# On the mean nearest-neighbour distance and density of states near the Fermi level of single layers

We consider here 8 single layers, whose mean nearest-neighbour distance and density of states near the Fermi level were computed with r2SCAN in VASP 6.6.1 and are listed in the table that follows.

| crystal | mean nearest-neighbour distance (Å) | DOS within 0.2 eV of the Fermi level (states/eV per atom) |
|---|---|---|
| LiC12 | 1.4985 | 0.2 |
| TiReSeS3 | 2.4032 | 0.3 |
| Re2Se3S | 2.4453 | 0.3 |
| Re3TeSe5 | 2.5158 | 0.4 |
| CrTe2 | 2.7150 | 0.4 |
| TiPbTe2Se2 | 2.6756 | 0.5 |
| TiMoSe2S2 | 2.4598 | 0.5 |
| MoSnTe4 | 2.8300 | 0.6 |

- There is a general tendency for the mean nearest-neighbour distance to be larger in those crystals whose density of states near the Fermi level is higher.
- The tendency does not hold for TiMoSe2S2 and CrTe2. Although the density of states near the Fermi level of TiMoSe2S2 is higher (0.5 states/eV per atom as against 0.4 states/eV per atom), its mean nearest-neighbour distance of 2.4598 Å is smaller than the 2.7150 Å of CrTe2.
- At 2.8300 Å, the mean nearest-neighbour distance of MoSnTe4 is the largest in the table, whereas that of LiC12, at 1.4985 Å, is the smallest.